# Crystals that contain lutetium: minimum direct gaps

Listed: 8 crystals that contain lutetium, with their minimum direct gaps from r2SCAN calculations in VASP. Before these calculations, the structures had been relaxed with PBE. The column of mean atomic mass is derived from the formula alone.

```
crystal            minimum direct gap (eV)  mean atomic mass (u)
LuScO3 (P2/m)                         4.58                  53.6
LuScTa2O8 (P2)                        4.58                  59.2
LuNbO4 (P2/c)                         4.05                  55.3
LuScGa2O6 (P-3m1)                     3.36                  45.5
LuY2ClO4 (P4/mmm)                     2.65                  56.5
Lu2ScInN4 (R3m)                       2.15                  70.7
Lu2GaInO6 (P-3m1)                     1.96                  63.0
LuAlSe3 (C2/m)                        1.77                  87.8
```

- Of the crystals, 4 contain scandium. Their mean minimum direct gap is 3.67 eV, against 2.61 eV for the others.
- Mean atomic mass and minimum direct gap mostly run opposite: a higher mean atomic mass usually means a smaller minimum direct gap.
- This does not hold for LuScTa2O8 and LuScGa2O6. The mean atomic mass of LuScTa2O8, 59.2 u, exceeds the 45.5 u of LuScGa2O6, but the minimum direct gap of LuScTa2O8 is larger: 4.58 eV against 3.36 eV.